# Table of minimum optical phonon frequency and transverse speed of sound for crystals of space group P3m1

The following table gives the minimum optical phonon frequency and transverse speed of sound for 8 crystals of space group P3m1. The values are results of SevenNet-l3i5 calculations run in SevenNet 0.13.0.

```
crystal     min. optical phonon at Γ (cm⁻¹)  transverse speed of sound (km/s)
Ti2NbCN2                             144.69                              4.79
ZrHfAlN3                             126.44                              3.49
MgZnO2                               129.15                              3.23
TiTa2V5C4                             42.25                              3.08
HfWCN                                112.41                              2.69
Al3NiPt                              133.19                              2.57
Si7Sn9                                17.55                              1.99
ZnCd5Se3S3                            22.76                              1.75
```

The transverse speed of sound and the minimum optical phonon frequency show a broad tendency to go together. Crystals with a higher transverse speed of sound mostly also have a higher minimum optical phonon frequency. Against this tendency, ZrHfAlN3 has a higher transverse speed of sound than Al3NiPt (3.49 km/s and 2.57 km/s) but a lower minimum optical phonon frequency (126.44 cm⁻¹ and 133.19 cm⁻¹). The minimum optical phonon frequency ranges from 17.55 cm⁻¹ for Si7Sn9 to 144.69 cm⁻¹ for Ti2NbCN2.